# Defect formation energy and gap between filled and empty levels of sulfur vacancies

The defect formation energy and gap between filled and empty levels below are computed values. We got them with PBE in VASP, for 13 sulfur vacancies.

```
crystal     crystal structure                                                      defect  defect formation energy (eV)  gap between filled and empty levels (eV)
CsGaS2                   C2/c                                 S vacancy, cell of 31 atoms                           2.3                                       2.2
KS                      P-62m                   S vacancy (site 2 of 2), cell of 35 atoms                           1.0                                       1.7
Mg3Zn3SeS5               P3m1                   S vacancy (site 3 of 5), cell of 35 atoms                           4.2                                       1.5
Cd4HgS5                   R3m                   S vacancy (site 2 of 5), cell of 29 atoms                           1.2                                       1.4
Cd4SeS3                  P3m1                   S vacancy (site 1 of 3), cell of 31 atoms                           2.6                                       1.3
MgHgS2                    R3m         S vacancy (next to 1 Hg and 3 Mg), cell of 27 atoms                           2.3                                       1.1
GaS                         –                          S vacancy, sheet, cell of 35 atoms                           1.5                                       1.0
AlInCdS4                    –  S vacancy (next to 3 Cd and 1 In), sheet, cell of 27 atoms                           1.0                                       1.0
Sc2ZnS4                spinel                                 S vacancy, cell of 27 atoms                           3.4                                       0.9
Ag3SbS3                   R3c                                 S vacancy, cell of 27 atoms                           1.5                                       0.9
MgSn2Se2S               P-3m1                                 S vacancy, cell of 23 atoms                           1.9                                       0.4
NbTl3Se2S2               Fmm2                                 S vacancy, cell of 31 atoms                           3.6                                       0.3
GeSeS                       –                          S vacancy, sheet, cell of 35 atoms                           0.3                                       0.0
```

In this set of crystals, the gap between filled and empty levels and the defect formation energy don't show a clear connection. The gap between filled and empty levels runs from 0.0 eV for the S vacancy in GeSeS up to 2.2 eV for the S vacancy in CsGaS2. Mean gap between filled and empty levels: 0.7 eV for the 5 crystals that contain selenium, 1.3 eV for the others. All defects here carry no charge. The energies assume atoms are exchanged with the pure elements.